Table of electron affinity and layer spacing for sheets that contain bromine

This table holds the electron affinity and layer spacing that I calculated for 9 sheets that contain bromine. The calculations were done with PBE+D3(BJ) in the unnamed plane-wave code.

\begin{tabular}{lrrr}
\hline
crystal & form & electron affinity (eV) & layer spacing (Å) \\
\hline
CrBr2 & 4 layers & 4.450 & 6.132 \\
Nb2SeS3Br4 & 3 layers & 4.245 & 6.404 \\
LiBiBr2Cl2 & 5 layers & 4.160 & 4.959 \\
CaCdBr4 & 3 layers & 4.160 & 6.315 \\
CdBr2 & parallel, Br over Cd & 4.134 & 6.341 \\
IrBr3 & 2 layers & 4.036 & 5.985 \\
HfBrN & 3 layers & 3.977 & 8.628 \\
AuBr & 3 layers & 3.684 & 6.215 \\
AlBr3 & 2 layers & 3.131 & 6.260 \\
\hline
\end{tabular}

Of all the crystals, CrBr2 has the largest electron affinity, at 4.450 eV, and AlBr3 has the smallest, at 3.131 eV. In this table, knowing the electron affinity of a crystal tells me little about its layer spacing.